This page collects the maximum shift of a host atom, density of states near the Fermi level, defect formation energy and outward shift of the neighbours of 11 point defects in crystals that contain carbon, as calculated with r2SCAN in VASP.

```
crystal    crystal structure                                              defect  max. shift of a host atom (Å)  DOS within 0.4 eV of the Fermi level (states/eV per atom)  defect formation energy (eV)  mean outward shift of neighbours (Å)
NbC                rock salt                         C vacancy, cell of 53 atoms                           0.09                                                        0.4                         -1.19                                  0.09
NbVC                    P3m1                         V vacancy, cell of 26 atoms                           0.08                                                        0.6                          4.56                                  0.08
Ti4AlAsC2              P-6m2                 Al-on-As antisite, cell of 32 atoms                           0.08                                                        0.4                          1.20                                  0.07
Zr2CO                 P4/mmm  Zr vacancy (next to 4 C and 2 O), cell of 31 atoms                           0.08                                                        0.3                          4.01                                  0.07
ZrNbCN                P4/mmm                         N vacancy, cell of 31 atoms                           0.07                                                        0.4                          3.29                                  0.05
Zr2TaC3                P-3m1                 Zr-on-Ta antisite, cell of 24 atoms                           0.05                                                        0.2                         -0.61                                  0.05
Si2GeC                   R3m   Ge-on-Si antisite (next to 1 C), cell of 28 atoms                           0.06                                                        0.1                          0.56                                  0.04
Hf2Ti2CN3                R3m   Hf-on-Ti antisite (next to 6 N), cell of 32 atoms                           0.04                                                        0.3                         -0.16                                  0.03
W2MoC3                 P-6m2                  Mo-on-W antisite, cell of 24 atoms                           0.01                                                        0.2                          0.00                                  0.00
Ta2VC3                 P-3m1                  V-on-Ta antisite, cell of 24 atoms                           0.14                                                        0.4                          0.26                                 -0.03
W2C                    P-31m                         W vacancy, cell of 26 atoms                           0.12                                                        0.5                          1.43                                 -0.05
```

On the whole, crystals with a higher density of states near the Fermi level also have a larger maximum shift of a host atom, though the trend is not strict. Comparing the V vacancy in NbVC and the V-on-Ta antisite in Ta2VC3 shows an exception. The density of states near the Fermi level is higher for the V vacancy in NbVC (0.6 states/eV per atom) than for the V-on-Ta antisite in Ta2VC3 (0.4 states/eV per atom). The maximum shift of a host atom, however, is smaller for the V vacancy in NbVC (0.08 Å) than for the V-on-Ta antisite in Ta2VC3 (0.14 Å). Of all the entries, the V-on-Ta antisite in Ta2VC3 comes out with the largest maximum shift of a host atom (0.14 Å) and the Mo-on-W antisite in W2MoC3 with the smallest maximum shift of a host atom (0.01 Å). Defect energies here are for neutral defects, with atoms exchanged with the pure elements.